**Electron affinity, ionisation energy and minimum direct gap of single layers**

We calculated the electron affinity, ionisation energy and minimum direct gap of 13 single layers with optB86b-vdW, using VASP. The results are shown in the table below. The atomic positions and cell shapes come from an earlier relaxation with r2SCAN+D3(BJ).

```
crystal     electron affinity (eV)  ionisation energy (eV)  minimum direct gap (eV)
Sn4TeSe4S3                    5.40                   6.098                      0.7
HfS2                          5.21                   6.505                      2.0
PtSn2S6                       4.98                   6.449                      1.9
BiBrO                         4.94                   7.398                      2.9
TiGeTe6                       4.54                   4.914                      0.4
BiSbTe3                       4.52                   5.283                      1.0
NbI2O                         4.50                   5.399                      0.9
AsPTe3                        4.24                   4.652                      0.7
Cd2I3Cl                       4.23                   6.427                      2.2
GaSe                          3.92                   5.942                      2.1
GaTe                          3.92                   5.439                      1.9
InSbS                         3.71                   5.495                      1.8
AlClO                         2.00                   7.942                      6.2
```

As a rule, crystals with a larger minimum direct gap also have a higher ionisation energy, though the rule does not hold in every case. We can see an exception when we compare GaTe with Sn4TeSe4S3. GaTe has the larger minimum direct gap (1.9 eV against 0.7 eV), and yet its ionisation energy of 5.439 eV is lower than the 6.098 eV of Sn4TeSe4S3. It helps to compare groups. Among the 3 crystals that contain oxygen, the minimum direct gap averages 3.3 eV, whereas the remaining crystals average 1.5 eV.